We calculated the density and volume per atom of 13 crystals of space group P-4m2 that contain carbon. The method was PBE, and the program was VASP 6.6.1. The column for mean atomic mass needs no calculation. The formula of each crystal determines it. Volumes from PBE tend to be slightly larger than measured volumes. As a result, the calculated densities are slightly too low.

| crystal | mean atomic mass (u) | density (g/cm³) | volume per atom (Å³) |
|---|---|---|---|
| C | 12.0 | 2.6 | 7.57 |
| SiC3 | 16.0 | 3.3 | 8.07 |
| SnC3 | 38.7 | 6.2 | 10.40 |
| Al3C2 | 21.0 | 3.2 | 10.77 |
| Si5C3 | 22.1 | 3.0 | 12.35 |
| Ti2C | 35.9 | 4.5 | 13.20 |
| Pt2C | 134.1 | 16.5 | 13.53 |
| Sn2C3 | 54.7 | 6.7 | 13.62 |
| CdP2C | 46.6 | 4.7 | 16.49 |
| LaMoC2 | 64.7 | 6.1 | 17.51 |
| ZnSb2C | 80.2 | 5.9 | 22.51 |
| CdSb2C | 92.0 | 6.1 | 25.00 |
| Sr2WPb3C2 | 125.6 | 7.7 | 27.05 |

The volume per atom of Sr2WPb3C2 is the largest in this set, at 27.05 Å³. At the other end, C has a volume per atom of 7.57 Å³. Crystals with a higher mean atomic mass tend to have a larger volume per atom. The trend is not strict. An example against the trend is Pt2C. Its mean atomic mass of 134.1 u exceeds the 64.7 u of LaMoC2. Its volume per atom of 13.53 Å³ is nonetheless smaller than that of LaMoC2, which is 17.51 Å³.